Here we look at 9 crystals of space group P4/mmm. Their formation energy and volume per atom were calculated with PBEsol in VASP and are given in the table. The mean atomic mass simply follows from each formula and does not come from the calculations.

```
crystal    formation energy (eV/atom)  mean atomic mass (u)  volume per atom (Å³)
ReW3                            0.044                184.43                  15.4
Hf2SiC                         -0.408                 99.27                  15.4
NbAlRu2                        -0.572                 80.51                  14.3
BaSnPb2O6                      -1.254                 76.64                  15.4
CdFeCo2                         0.140                 71.53                  12.7
Co2NiAg                         0.334                 71.11                  12.0
La2CdSnO6                      -2.171                 60.49                  14.2
La2NiGeO6                      -2.472                 50.51                  11.3
TiMoN2                         -1.129                 42.96                   9.6
```

On the whole, the mean atomic mass goes up with the volume per atom: where the volume per atom is larger, the mean atomic mass tends to be higher too. Not every pair fits. BaSnPb2O6 has a volume per atom of 15.4 Å³ and NbAlRu2 one of 14.3 Å³, so the volume per atom of BaSnPb2O6 is larger, but the mean atomic mass of BaSnPb2O6 is lower: 76.64 u, compared with 80.51 u for NbAlRu2.